### Calculated maximum shift of a host atom and defect formation energy for point defects in crystals that contain arsenic

For 7 point defects in crystals that contain arsenic we calculated the maximum shift of a host atom and defect formation energy with SevenNet-0+D3(BJ), using SevenNet 0.13.0, and the results are collected in the table below.

| crystal | crystal structure | defect | max. shift of a host atom (Å) | defect formation energy (eV) |
|---|---|---|---|---|
| GaInAs2 | R3m | In-on-Ga antisite, cell of 28 atoms | 0.14 | 0.2 |
| In3SbAs2 | Cm | In vacancy (site 5 of 6), cell of 23 atoms | 0.32 | 2.0 |
| AlIn2SbAs2 | P3m1 | In vacancy (next to 4 As), cell of 23 atoms | 0.37 | 1.9 |
| In3As2P | I-4m2 | As vacancy, −1.5% biaxial strain in the (001) plane, cell of 29 atoms | 0.56 | 1.3 |
| Al2SbAs | P3m1 | Sb vacancy, cell of 35 atoms | 0.77 | 1.9 |
| AlGaSbAs | R3m | As interstitial, cell of 29 atoms | 1.23 | 1.8 |
| Ga5Sb2As3 | R3m | As vacancy (site 3 of 3), cell of 29 atoms | 1.87 | 1.6 |

We see no clear connection between the defect formation energy and the maximum shift of a host atom among these crystals. At one end of the range sits the In vacancy in In3SbAs2, whose defect formation energy is 2.0 eV, and at the other end sits the In-on-Ga antisite in GaInAs2, with 0.2 eV. The 3 crystals that contain aluminium have a mean defect formation energy of 1.9 eV, compared with 1.3 eV for the others.

Defect energies are given for neutral defects, with the pure elements as the source and sink of atoms.